For 14 crystals of space group R-3m, the density of states near the Fermi level and Fermi velocity were calculated with VASP at the r2SCAN+rVV10 level and are given in the table. The crystal structures had been relaxed with PBEsol before these calculations. Values of the mean atomic mass follow from the composition and were not obtained from the calculations.

| crystal | DOS within 0.2 eV of the Fermi level (states/eV per atom) | mean atomic mass (u) | mean Fermi velocity (×10⁵ m/s) |
|---|---|---|---|
| NaTiO2 | 0.6 | 26 | 2.1 |
| TiNbC2 | 0.3 | 41 | 6.6 |
| NbVC2 | 0.4 | 42 | 5.0 |
| Al3Ag | 0.3 | 47 | 11.3 |
| ZrNbC2 | 0.3 | 52 | 6.7 |
| NaPrS2 | 2.1 | 57 | 0.5 |
| CoNi | 1.0 | 59 | 3.7 |
| ScGaSb2 | 0.5 | 90 | 6.4 |
| FeNi2Au | 0.9 | 93 | 3.9 |
| Ni2PdPt | 0.6 | 105 | 4.9 |
| InAg | 0.3 | 111 | 12.8 |
| MgHg | 0.4 | 112 | 11.9 |
| TaV | 1.6 | 116 | 3.8 |
| HfTa | 1.2 | 180 | 5.3 |

With 12.8 ×10⁵ m/s, InAg has the highest Fermi velocity in the table, while NaPrS2 has the lowest, 0.5 ×10⁵ m/s. A higher density of states near the Fermi level usually goes together with a lower Fermi velocity in this table. HfTa has a higher density of states near the Fermi level than NaTiO2 (1.2 states/eV per atom against 0.6 states/eV per atom), but its Fermi velocity is higher (5.3 ×10⁵ m/s against 2.1 ×10⁵ m/s).